Selected films with (100) faces and their calculated density of states near the Fermi level and work function

For 10 films with (100) faces, the density of states near the Fermi level and work function given here were obtained from calculations with LDA, performed in SIESTA. Structural relaxation preceded these calculations and was performed with PBEsol.

| crystal | crystal structure | film | DOS within 0.2 eV of the Fermi level (states/eV per atom) | work function (eV) |
|---|---|---|---|---|
| VRh8(100) | – | 8 Å, Rh at the surface | 1.2 | 4.589 |
| NiPtMo(100) | Imm2 | 6.7 Å | 1.1 | 4.749 |
| V2CoRuGe2(100) | Pmn2_1 | 9.4 Å | 1.0 | 4.723 |
| Zr2N(100) | rutile | 10.7 Å | 0.9 | 2.790 |
| VAl3(100) | I4/mmm | 3.7 Å | 0.9 | 4.223 |
| AuRhPb4(100) | I422 | 10.4 Å | 0.6 | 3.958 |
| TiSi(100) | Pnma | 12.9 Å | 0.5 | 2.874 |
| HfTiSi2Ge2(100) | C2 | 8.7 Å | 0.5 | 4.167 |
| TaSiAs(100) | P4/nmm | 8.7 Å | 0.5 | 4.676 |
| NiPtSi2(100) | Pmn2_1 | 5.3 Å | 0.5 | 4.806 |

Taken as a group, the 4 crystals that contain silicon reach a mean density of states near the Fermi level of 0.5 states/eV per atom. The mean for the rest of the table is 0.9 states/eV per atom. The work function does not follow the density of states near the Fermi level in any recognizable way across the crystals listed.